## Results for crystals of three elements: formation energy, band gap and volume per atom

The following 7 crystals of three elements were calculated with r2SCAN+D4 in VASP. The table gives their formation energy, band gap and volume per atom.

<table>
<tr><th>crystal</th><th>formation energy (eV/atom)</th><th>band gap (eV)</th><th>volume per atom (Å³)</th></tr>
<tr><td>Mg2SbSe2 (P6_3/mmc)</td><td>-0.5455</td><td>0.0</td><td>25.2</td></tr>
<tr><td>AgInTe2 (I-42d)</td><td>-0.3525</td><td>0.6</td><td>33.6</td></tr>
<tr><td>Hg2SeS (P3m1)</td><td>-0.2214</td><td>0.0</td><td>27.6</td></tr>
<tr><td>NaTlSe2 (I-4m2)</td><td>-0.3372</td><td>0.0</td><td>25.9</td></tr>
<tr><td>Si2TeS3 (Cm)</td><td>-0.5981</td><td>2.2</td><td>28.1</td></tr>
<tr><td>TlAgSe2 (I-4m2)</td><td>-0.0277</td><td>0.0</td><td>24.7</td></tr>
<tr><td>BiSbTe3 (R3m)</td><td>-0.1986</td><td>0.5</td><td>34.1</td></tr>
</table>

At 34.1 Å³, the volume per atom of BiSbTe3 is the largest in the set. The volume per atom of TlAgSe2, 24.7 Å³, is the smallest. Ranked by volume per atom, the crystals largely follow the same ranking in band gap, but the match is not exact. The tendency does not hold for BiSbTe3 and Si2TeS3. Although BiSbTe3 has a larger volume per atom (34.1 Å³ against 28.1 Å³), its band gap is smaller (0.5 eV against 2.2 eV).